# Crystals that contain carbon: formation energy, mean nearest-neighbour distance and density of states near the Fermi level

None of the numbers in this table were measured. They are the formation energy, mean nearest-neighbour distance and density of states near the Fermi level of 14 crystals that contain carbon, computed with BLYP in SIESTA. The mean atomic mass in the table is not a result of the calculations. It follows directly from the chemical formula.

```
crystal          formation energy (eV/atom)  mean nearest-neighbour distance (Å)  DOS within 0.2 eV of the Fermi level (states/eV per atom)  mean atomic mass (u)
K2VCS (P-6m2)                       -0.0919                                2.618                                                      0.724                  34.6
MoC (WC type)                       -0.2152                                2.230                                                      0.235                  54.0
NbMo3C2N2 (Pm)                      -0.4465                                2.222                                                      0.285                  54.1
Nb6CN2 (P-31m)                      -0.8581                                2.204                                                      0.395                  66.4
ZrAlW2C4 (C2/m)                     -0.2569                                2.199                                                      0.326                  66.7
ZrRuC (P-62m)                       -0.3386                                2.423                                                      0.511                  68.1
ZrTiW2C4 (C2/m)                     -0.5530                                2.188                                                      0.338                  69.4
ZrNbW2C4 (C2/m)                     -0.4239                                2.212                                                      0.292                  75.0
ZrHfW2C4 (C2/m)                     -0.5667                                2.255                                                      0.311                  85.7
TaC (WC type)                       -0.3253                                2.301                                                      0.853                  96.5
VAu2CS (P-6m2)                       0.4965                                2.405                                                      0.823                  97.8
WC (WC type)                        -0.2302                                2.235                                                      0.160                  97.9
Ta6CN2 (P312)                       -0.8807                                2.195                                                      0.316                 125.1
Ta6CN2 (P-31m)                      -0.8619                                2.190                                                      0.342                 125.1
```

Of all the crystals in the table, K2VCS has the largest mean nearest-neighbour distance, at 2.618 Å, and ZrTiW2C4 has the smallest, at 2.188 Å. The mean nearest-neighbour distance and the formation energy are broadly linked, in that crystals with a larger mean nearest-neighbour distance mostly show a higher formation energy. One exception is ZrHfW2C4. Its mean nearest-neighbour distance of 2.255 Å is larger than the 2.199 Å of ZrAlW2C4, but its formation energy, at -0.5667 eV/atom, is lower than that of ZrAlW2C4, at -0.2569 eV/atom. Nb6CN2 and ZrAlW2C4 are a near match in mean nearest-neighbour distance (2.204 Å and 2.199 Å) but not in formation energy, which is -0.8581 eV/atom for Nb6CN2 and -0.2569 eV/atom for ZrAlW2C4.

A calculation of this sort does not reveal whether all of these crystals can be synthesised. Several may exist only on paper.